**Density and volume per atom of crystals of space group P4/mmm**

The density and volume per atom of 16 crystals of space group P4/mmm were calculated with WC in Quantum ESPRESSO and are gathered in the table that follows. The column of mean atomic masses is derived from the formulas and is independent of the calculations.

```json
[
  {"crystal": "CuPt", "density (g/cm³)": 16.1, "volume per atom (Å³)": 13.3, "mean atomic mass (u)": 129.31},
  {"crystal": "NiAu", "density (g/cm³)": 15.4, "volume per atom (Å³)": 13.8, "mean atomic mass (u)": 127.83},
  {"crystal": "NbRu", "density (g/cm³)": 10.4, "volume per atom (Å³)": 15.6, "mean atomic mass (u)": 96.99},
  {"crystal": "TaRuPb2O6", "density (g/cm³)": 10.3, "volume per atom (Å³)": 12.7, "mean atomic mass (u)": 79.24},
  {"crystal": "TiRu2Mo", "density (g/cm³)": 10.0, "volume per atom (Å³)": 14.4, "mean atomic mass (u)": 86.49},
  {"crystal": "Nb4CN3", "density (g/cm³)": 8.3, "volume per atom (Å³)": 10.7, "mean atomic mass (u)": 53.21},
  {"crystal": "Pb2TeS", "density (g/cm³)": 8.0, "volume per atom (Å³)": 29.9, "mean atomic mass (u)": 143.51},
  {"crystal": "Zr4CN3", "density (g/cm³)": 7.2, "volume per atom (Å³)": 12.1, "mean atomic mass (u)": 52.37},
  {"crystal": "VRuSi2", "density (g/cm³)": 6.9, "volume per atom (Å³)": 12.5, "mean atomic mass (u)": 52.05},
  {"crystal": "Ba2TiSnO6", "density (g/cm³)": 6.7, "volume per atom (Å³)": 13.4, "mean atomic mass (u)": 53.72},
  {"crystal": "GaAlSb2", "density (g/cm³)": 6.1, "volume per atom (Å³)": 23.2, "mean atomic mass (u)": 85.06},
  {"crystal": "BaSrZr2O6", "density (g/cm³)": 5.8, "volume per atom (Å³)": 14.4, "mean atomic mass (u)": 50.34},
  {"crystal": "GaAlN2", "density (g/cm³)": 5.8, "volume per atom (Å³)": 8.9, "mean atomic mass (u)": 31.18},
  {"crystal": "MgZnSe2", "density (g/cm³)": 5.3, "volume per atom (Å³)": 19.3, "mean atomic mass (u)": 61.91},
  {"crystal": "MgZnO2", "density (g/cm³)": 5.3, "volume per atom (Å³)": 9.6, "mean atomic mass (u)": 30.42},
  {"crystal": "ScAlN2", "density (g/cm³)": 4.2, "volume per atom (Å³)": 10.0, "mean atomic mass (u)": 24.99}
]
```

The mean atomic mass and the volume per atom move largely in step, and a larger volume per atom is found mostly among the crystals whose mean atomic mass is higher. Compare CuPt with MgZnSe2. The former has the higher mean atomic mass, 129.31 u against 61.91 u, but its volume per atom is smaller, 13.3 Å³ against 19.3 Å³. Averaged over the 4 crystals that contain nitrogen, the volume per atom is 10.4 Å³, against 16.0 Å³ for the rest.